Calculations with WC, carried out in FLEUR, provided the Fermi velocity and density of states near the Fermi level of the 11 crystals of space group R-3m given in the table. Prior to these calculations, all structures had been relaxed with r2SCAN. Mean atomic masses were obtained from the chemical formulas rather than from the calculations.

```
crystal  mean atomic mass (u)  mean Fermi velocity (×10⁵ m/s)  DOS within 0.2 eV of the Fermi level (states/eV per atom)
NbW                       138                            4.88                                                        1.2
YHg                       145                            5.14                                                        0.9
AuPd                      152                            4.72                                                        0.7
Ba2N                       96                            2.78                                                        0.6
VMoC2                      43                            5.13                                                        0.6
PtSnO2                     86                            4.17                                                        0.5
TiNbN2                     42                            7.14                                                        0.4
NaHg                      112                            9.44                                                        0.4
TiMoC2                     42                            5.24                                                        0.3
YZrN2                      52                            8.18                                                        0.2
ZrTiC2                     41                            5.38                                                        0.2
```

In general, a higher mean atomic mass is accompanied by a higher density of states near the Fermi level. Counter to this tendency, the density of states near the Fermi level of NaHg (0.4 states/eV per atom) is lower than that of VMoC2 (0.6 states/eV per atom), even though the mean atomic mass of NaHg is higher (112 u vs 43 u). The mean density of states near the Fermi level amounts to 0.3 states/eV per atom for the 3 crystals that contain titanium and to 0.6 states/eV per atom for all other crystals in the table.